### Films with (11-20) faces, with ionisation energy, band gap and electron affinity

Given below are ionisation energy, band gap and electron affinity of 9 films with (11-20) faces, as calculated with PW91 using GPAW. Relaxation of the structures was done earlier, with PBE, a different method.

<table>
<tr><th>crystal</th><th>crystal structure</th><th>film</th><th>ionisation energy (eV)</th><th>band gap (eV)</th><th>electron affinity (eV)</th></tr>
<tr><td>MgZn3Se2S2(11-20)</td><td>P3m1</td><td>6.0 Å</td><td>6.040</td><td>2.4</td><td>3.63</td></tr>
<tr><td>Zn2TeSe(11-20)</td><td>R3m</td><td>8.4 Å</td><td>5.508</td><td>1.7</td><td>3.86</td></tr>
<tr><td>Si5Sn(11-20)</td><td>P3m1</td><td>8.0 Å, H-capped</td><td>4.768</td><td>1.2</td><td>3.56</td></tr>
<tr><td>Ge2SnTe2Se(11-20)</td><td>P3m1</td><td>4.2 Å</td><td>4.835</td><td>0.8</td><td>3.99</td></tr>
<tr><td>AlGaAsN(11-20)</td><td>R3m</td><td>7.1 Å</td><td>4.906</td><td>0.8</td><td>4.12</td></tr>
<tr><td>AlGa2Sb3(11-20)</td><td>P3m1</td><td>8.8 Å</td><td>4.537</td><td>0.8</td><td>3.78</td></tr>
<tr><td>SnPbTeS(11-20)</td><td>R3m</td><td>6.6 Å</td><td>4.510</td><td>0.5</td><td>4.05</td></tr>
<tr><td>InN(11-20)</td><td>wurtzite</td><td>5.4 Å</td><td>5.264</td><td>0.4</td><td>4.89</td></tr>
<tr><td>CdSiAs2(11-20)</td><td>–</td><td>8 Å, As at the surface</td><td>4.815</td><td>0.3</td><td>4.47</td></tr>
</table>

Where the band gap is larger, the electron affinity is usually smaller. Against this trend, the electron affinity of MgZn3Se2S2(11-20) (3.63 eV) is larger than that of Si5Sn(11-20) (3.56 eV), even though the band gap of MgZn3Se2S2(11-20) (2.4 eV) is larger than that of Si5Sn(11-20) (1.2 eV). The electron affinity ranges from 3.56 eV for Si5Sn(11-20) to 4.89 eV for InN(11-20).